The table lists the density of states near the Fermi level, mean nearest-neighbour distance and formation energy of 14 crystals of space group Cmcm, as calculated with PBEsol in GPAW. The mean atomic mass is derived from the formula of each crystal rather than calculated.

| crystal | mean atomic mass (u) | DOS within 0.2 eV of the Fermi level (states/eV per atom) | mean nearest-neighbour distance (Å) | formation energy (eV/atom) |
|---|---|---|---|---|
| ZrV2C | 51 | 0.74 | 2.26 | −0.361 |
| SiH4 | 6 | 0.13 | 1.06 | 0.360 |
| MgTiH3 | 15 | 0.33 | 1.87 | −0.248 |
| TiGe2 | 64 | 0.32 | 2.60 | −0.510 |
| CsGe | 103 | 0.63 | 3.09 | −0.117 |
| TiV2C | 40 | 0.73 | 2.21 | −0.423 |
| Pt3Ge2 | 146 | 0.40 | 2.56 | −0.459 |
| Ti3Sn | 66 | 0.93 | 2.80 | −0.361 |
| BaSi | 83 | 0.34 | 2.92 | −0.482 |
| Co3SiGe | 56 | 0.58 | 2.29 | −0.271 |
| CrB | 31 | 0.67 | 1.95 | −0.570 |
| AlCoRu | 62 | 0.93 | 2.45 | −0.161 |
| RhRu2 | 102 | 0.83 | 2.64 | −0.007 |
| MgBi2 | 147 | 0.53 | 3.13 | −0.079 |

For MgBi2, a mean nearest-neighbour distance of 3.13 Å is calculated, which is the largest in the table. The smallest mean nearest-neighbour distance is that of SiH4, 1.06 Å. Crystals with a larger mean nearest-neighbour distance tend to have a higher mean atomic mass as well. An exception is found for Ti3Sn and Pt3Ge2: the mean nearest-neighbour distance of Ti3Sn is larger (2.80 Å against 2.56 Å), yet its mean atomic mass is lower (66 u against 146 u). The mean nearest-neighbour distance of TiGe2, 2.60 Å, is close to that of Pt3Ge2, 2.56 Å. The mean atomic mass, however, is 64 u for TiGe2 and 146 u for Pt3Ge2.